**Computed volume per atom and band gap of crystals that contain oxygen**

The following volume per atom and band gap of 12 crystals that contain oxygen were calculated with VASP 6.6.1 at the PBEsol level.

| crystal | structure | volume per atom (Å³) | band gap (eV) |
|---|---|---|---|
| Hf2SnO6 | C222 | 24.068 | 3.68 |
| Mg4OF6 | P4_2/nmc | 10.291 | 5.30 |
| W3MoO12 | I4mm | 13.936 | 0.34 |
| LuScAl2O6 | R3 | 9.936 | 4.81 |
| Li2Ag4O3 | P-3m1 | 12.502 | 0.00 |
| ZrNbO4 | C2/m | 13.203 | 0.00 |
| Ru3PbO8 | C2/m | 11.302 | 0.00 |
| ZnSnO2 | P2_1/m | 14.858 | 0.85 |
| AgO2 | rutile | 13.931 | 0.00 |
| CuScO2 | P-6m2 | 12.041 | 0.00 |
| BaSrNbAlO6 | F-43m | 12.117 | 3.05 |
| BaSrRu2O6 | Fm-3m | 12.278 | 0.00 |

Among these crystals, the largest volume per atom belongs to Hf2SnO6 and the smallest volume per atom to LuScAl2O6. Knowing the band gap of a crystal here says little about its volume per atom.